For 8 films with (10-10) faces that contain phosphorus I ran PET-OMat-S calculations in UPET 0.3.1 to get the surface energy and mean nearest-neighbour distance. The values are in the table.

```json
[
  {"crystal": "Ni2P(10-10)", "crystal structure": "P-62m", "film": "20.1 Å", "surface energy (J/m²)": 1.274, "mean nearest-neighbour distance (Å)": 2.23},
  {"crystal": "NiMoP2(10-10)", "crystal structure": "P6_3/mmc", "film": "11.6 Å", "surface energy (J/m²)": 1.450, "mean nearest-neighbour distance (Å)": 2.32},
  {"crystal": "VP(10-10)", "crystal structure": "NiAs type", "film": "10.9 Å", "surface energy (J/m²)": 1.594, "mean nearest-neighbour distance (Å)": 2.35},
  {"crystal": "MgSiP2(10-10)", "crystal structure": "R-3m", "film": "4.1 Å", "surface energy (J/m²)": 0.709, "mean nearest-neighbour distance (Å)": 2.40},
  {"crystal": "AlP(10-10)", "crystal structure": "NiAs type", "film": "12.4 Å", "surface energy (J/m²)": 0.895, "mean nearest-neighbour distance (Å)": 2.49},
  {"crystal": "Na3P(10-10)", "crystal structure": "P6_3/mmc", "film": "4.3 Å", "surface energy (J/m²)": 0.400, "mean nearest-neighbour distance (Å)": 2.67},
  {"crystal": "InP(10-10)", "crystal structure": "NiAs type", "film": "13.4 Å", "surface energy (J/m²)": 0.525, "mean nearest-neighbour distance (Å)": 2.76},
  {"crystal": "K3P(10-10)", "crystal structure": "P6_3/mmc", "film": "9.9 Å", "surface energy (J/m²)": 0.330, "mean nearest-neighbour distance (Å)": 3.13}
]
```

Crystals with a higher surface energy mostly have a smaller mean nearest-neighbour distance, though not in every case. VP(10-10) and Ni2P(10-10) do not fit the trend: surface energy 1.594 J/m² against 1.274 J/m², yet mean nearest-neighbour distance 2.35 Å against 2.23 Å, so the mean nearest-neighbour distance of VP(10-10) is larger. The mean nearest-neighbour distance runs from 2.23 Å for Ni2P(10-10) up to 3.13 Å for K3P(10-10).